The following table gives 16 crystals of space group P3m1 together with their Debye temperature and longitudinal speed of sound, as obtained from PBEsol calculations run in VASP. The mean atomic mass was not obtained from the calculations but simply worked out from each formula.

| crystal | mean atomic mass (u) | elastic Debye temperature (K) | longitudinal speed of sound (km/s) |
|---|---|---|---|
| CdHgSeS | 106 | 168.78 | 3.387 |
| ZnHgSe2 | 106 | 188.30 | 3.429 |
| YAgSe2 | 89 | 186.59 | 3.779 |
| GeSn | 96 | 226.72 | 3.855 |
| BeCd2Se3 | 78 | 214.48 | 3.880 |
| CaMgCdSb2 | 84 | 246.06 | 3.943 |
| Zn3TeSeS | 72 | 270.42 | 4.363 |
| Mg3CdSeS3 | 45 | 271.35 | 5.027 |
| Be3HgSeS3 | 50 | 376.31 | 5.258 |
| Ga2BAs3 | 63 | 385.49 | 5.363 |
| Zn2BeSeS2 | 47 | 371.81 | 5.483 |
| Ga2InP3 | 58 | 372.42 | 5.526 |
| Al5InP6 | 36 | 458.66 | 6.980 |
| ScGaInN3 | 45 | 589.02 | 7.159 |
| ZrSiC2 | 36 | 481.52 | 7.200 |
| MnFe2Co | 56 | 668.70 | 7.636 |

A higher Debye temperature and a higher longitudinal speed of sound tend to go together in these crystals, even if not every crystal fits the pattern. Be3HgSeS3 and Zn2BeSeS2 are an example that does not fit. Although the Debye temperature of Be3HgSeS3 is higher (376.31 K, versus 371.81 K for Zn2BeSeS2), its longitudinal speed of sound is lower (5.258 km/s, versus 5.483 km/s).